Using PBEsol as implemented in VASP, the density of states near the Fermi level, Drude plasma energy and lattice parameter a were calculated for 7 crystals of space group Fmmm that contain tungsten. The results are shown below.

| crystal | DOS within 0.2 eV of the Fermi level (states/eV per atom) | Drude plasma energy (eV) | a (Å) |
|---|---|---|---|
| NbW2 | 0.443 | 7.36 | 3.1813 |
| TaW2 | 0.442 | 7.20 | 3.1845 |
| NbW4 | 0.412 | 6.94 | 3.1681 |
| TiW2 | 0.981 | 6.86 | 3.1398 |
| TaW4 | 0.393 | 6.86 | 3.1737 |
| TiW4 | 0.680 | 6.51 | 3.1459 |
| AgW2 | 0.700 | 6.37 | 3.1647 |

If we order the crystals by lattice parameter a, the density of states near the Fermi level mostly falls along the list. Check NbW2 and NbW4 for yourself. NbW2 has the larger lattice parameter a (3.1813 Å, against 3.1681 Å for NbW4), yet its density of states near the Fermi level (0.443 states/eV per atom) is higher than that of NbW4 (0.412 states/eV per atom). The highest density of states near the Fermi level in the table is that of TiW2, at 0.981 states/eV per atom. At the other end stands TaW4, with 0.393 states/eV per atom.